## Calculated volume per atom and formation energy, crystals that contain indium

Calculations with PBE in VASP 6.6.1 gave the volume per atom and formation energy of 7 crystals that contain indium, which are listed in the table.

```
crystal           structure  volume per atom (Å³)  formation energy (eV/atom)
TiIn                 P4/mmm                19.271                      −0.152
In6Sb5As              P-4m2                35.308                      −0.131
In2Ge2O7               C2/m                13.491                      −1.623
AlGaIn2P4                Pm                23.468                      −0.352
InP               rock salt                21.224                       0.009
Y2Sc4AlGa3In2N12         C2                11.783                      −0.878
In2Pd3                 R-3m                17.861                      −0.356
```

The highest formation energy in the table belonged to InP (0.009 eV/atom), the lowest to In2Ge2O7 (−1.623 eV/atom). Where the volume per atom was larger, the formation energy was mostly higher too. Not every pair followed it. In6Sb5As had a larger volume per atom than InP (35.308 Å³ against 21.224 Å³), but a formation energy of −0.131 eV/atom, which was lower than the 0.009 eV/atom of InP.